### Table of surface energy and mean nearest-neighbour distance, films with (110) faces

Below are surface energy and mean nearest-neighbour distance of 18 films with (110) faces. The values come from PET-OMat-S calculations run in UPET 0.3.1.

| crystal | crystal structure | film | surface energy (J/m²) | mean nearest-neighbour distance (Å) |
|---|---|---|---|---|
| K2BrCl(110) | P4/mmm | 9.8 Å | 0.103 | 3.219 |
| AuSn(110) | P4/mmm | 19.5 Å | 0.390 | 3.037 |
| CoSi(110) | CsCl type | 17.7 Å | 0.820 | 2.375 |
| MgAg2(110) | C2/m | 11.9 Å | 0.844 | 2.848 |
| TaAlO4(110) | C2/m | 10.9 Å | 0.868 | 1.854 |
| LaPtGe(110) | I4_1md | 6.1 Å | 0.933 | 2.636 |
| Ti2VN3(110) | I4/mmm | 8.3 Å | 0.982 | 2.028 |
| LuYMgAl(110) | F-43m | 7.6 Å | 1.002 | 3.094 |
| ScAg(110) | CsCl type | 7.2 Å | 1.034 | 2.907 |
| HfTiCrN3(110) | I4mm | 4.3 Å | 1.040 | 2.049 |
| TiZn2Pd(110) | P4/mmm | 6.4 Å | 1.289 | 2.620 |
| HfTiSi2Ge2(110) | F222 | 8.7 Å | 1.724 | 2.587 |
| AlFeCoNi(110) | P4mm | 8.1 Å | 1.818 | 2.411 |
| MnCo2Pd(110) | P4mm | 3.9 Å | 1.917 | 2.414 |
| Al2RhOs(110) | Heusler | 12.7 Å | 2.183 | 2.580 |
| FeNi2(110) | I4/mmm | 7.0 Å | 2.445 | 2.462 |
| Mo(110) | bcc | 4.5 Å | 2.647 | 2.561 |
| WMo3(110) | P4/mmm | 8.9 Å | 2.889 | 2.656 |

At the top of the mean nearest-neighbour distance range is K2BrCl(110) with 3.219 Å. At the bottom is TaAlO4(110) with 1.854 Å. Mean nearest-neighbour distance and surface energy show no clear relation in this table. Similar mean nearest-neighbour distance does not mean similar surface energy. LaPtGe(110): 2.636 Å, 0.933 J/m². WMo3(110): 2.656 Å, 2.889 J/m².